## Table of films that contain selenium with band gap, ionisation energy, electron affinity and mean nearest-neighbour distance

The table below lists the band gap, ionisation energy, electron affinity and mean nearest-neighbour distance of 18 films that contain selenium, all calculated with PBE in VASP.

```json
[
  {"crystal": "HgSe(110)", "crystal structure": "zinc blende", "film": "6.6 Å", "band gap (eV)": 0.662, "ionisation energy (eV)": 5.4, "electron affinity (eV)": 4.693, "mean nearest-neighbour distance (Å)": 2.6562},
  {"crystal": "Cd3HgSe2S2(010)", "crystal structure": "Cm", "film": "10.8 Å", "band gap (eV)": 1.163, "ionisation energy (eV)": 5.7, "electron affinity (eV)": 4.521, "mean nearest-neighbour distance (Å)": 2.5658},
  {"crystal": "InCuSeS(010)", "crystal structure": "Cc", "film": "8.1 Å", "band gap (eV)": 0.649, "ionisation energy (eV)": 5.1, "electron affinity (eV)": 4.405, "mean nearest-neighbour distance (Å)": 2.3606},
  {"crystal": "CdHgSeS(11-20)", "crystal structure": "P3m1", "film": "6.5 Å", "band gap (eV)": 1.477, "ionisation energy (eV)": 5.8, "electron affinity (eV)": 4.364, "mean nearest-neighbour distance (Å)": 2.5389},
  {"crystal": "MgCd4Se5(11-20)", "crystal structure": "R3m", "film": "8.7 Å", "band gap (eV)": 1.545, "ionisation energy (eV)": 5.8, "electron affinity (eV)": 4.279, "mean nearest-neighbour distance (Å)": 2.6071},
  {"crystal": "GaCuSe2(110)", "crystal structure": "I-42d", "film": "8.1 Å", "band gap (eV)": 1.004, "ionisation energy (eV)": 5.1, "electron affinity (eV)": 4.131, "mean nearest-neighbour distance (Å)": 2.3886},
  {"crystal": "Bi3SbTe5Se(010)", "crystal structure": "Cm", "film": "8.6 Å", "band gap (eV)": 0.889, "ionisation energy (eV)": 5.0, "electron affinity (eV)": 4.099, "mean nearest-neighbour distance (Å)": 2.8340},
  {"crystal": "Mg5Te3Se2(100)", "crystal structure": "C2/m", "film": "18.3 Å", "band gap (eV)": 1.121, "ionisation energy (eV)": 5.1, "electron affinity (eV)": 3.979, "mean nearest-neighbour distance (Å)": 2.7528},
  {"crystal": "ZnCdSeS(11-20)", "crystal structure": "P3m1", "film": "6.2 Å", "band gap (eV)": 2.033, "ionisation energy (eV)": 6.0, "electron affinity (eV)": 3.949, "mean nearest-neighbour distance (Å)": 2.3918},
  {"crystal": "Hg2TeSe(11-20)", "crystal structure": "P3m1", "film": "4.6 Å", "band gap (eV)": 1.451, "ionisation energy (eV)": 5.4, "electron affinity (eV)": 3.900, "mean nearest-neighbour distance (Å)": 2.6532},
  {"crystal": "Zn3Be3Se2S4(010)", "crystal structure": "Cm", "film": "5.6 Å", "band gap (eV)": 2.326, "ionisation energy (eV)": 6.2, "electron affinity (eV)": 3.875, "mean nearest-neighbour distance (Å)": 2.1365},
  {"crystal": "Sn3TeSe2(11-20)", "crystal structure": "P-3m1", "film": "8.7 Å", "band gap (eV)": 0.760, "ionisation energy (eV)": 4.6, "electron affinity (eV)": 3.869, "mean nearest-neighbour distance (Å)": 2.8323},
  {"crystal": "Zn3Se2S(11-20)", "crystal structure": "P3m1", "film": "8.0 Å", "band gap (eV)": 2.012, "ionisation energy (eV)": 5.8, "electron affinity (eV)": 3.827, "mean nearest-neighbour distance (Å)": 2.3682},
  {"crystal": "ZnCd2SeS2(010)", "crystal structure": "Imm2", "film": "4.1 Å", "band gap (eV)": 1.853, "ionisation energy (eV)": 5.6, "electron affinity (eV)": 3.707, "mean nearest-neighbour distance (Å)": 2.4095},
  {"crystal": "ZnSe(11-20)", "crystal structure": "wurtzite", "film": "6.1 Å", "band gap (eV)": 2.228, "ionisation energy (eV)": 5.9, "electron affinity (eV)": 3.705, "mean nearest-neighbour distance (Å)": 2.4261},
  {"crystal": "SnPbSe2(100)", "crystal structure": "P4/nmm", "film": "8.7 Å", "band gap (eV)": 0.836, "ionisation energy (eV)": 4.5, "electron affinity (eV)": 3.620, "mean nearest-neighbour distance (Å)": 2.8417},
  {"crystal": "Mg4CdSe5(11-20)", "crystal structure": "R3m", "film": "6.4 Å", "band gap (eV)": 2.302, "ionisation energy (eV)": 5.9, "electron affinity (eV)": 3.603, "mean nearest-neighbour distance (Å)": 2.5491},
  {"crystal": "CaSe(001)", "crystal structure": "rock salt", "film": "8.8 Å", "band gap (eV)": 2.281, "ionisation energy (eV)": 4.8, "electron affinity (eV)": 2.500, "mean nearest-neighbour distance (Å)": 2.9402}
]
```

- There is a general tendency for the mean nearest-neighbour distance to be smaller when the ionisation energy is higher, but it is a tendency, not a strict rule.
- Compare MgCd4Se5(11-20) with InCuSeS(010). Although MgCd4Se5(11-20) has the higher ionisation energy, 5.8 eV against 5.1 eV, its mean nearest-neighbour distance of 2.6071 Å is larger than that of InCuSeS(010), 2.3606 Å.
- In this set, CaSe(001) has the largest mean nearest-neighbour distance, 2.9402 Å, and Zn3Be3Se2S4(010) the smallest, 2.1365 Å.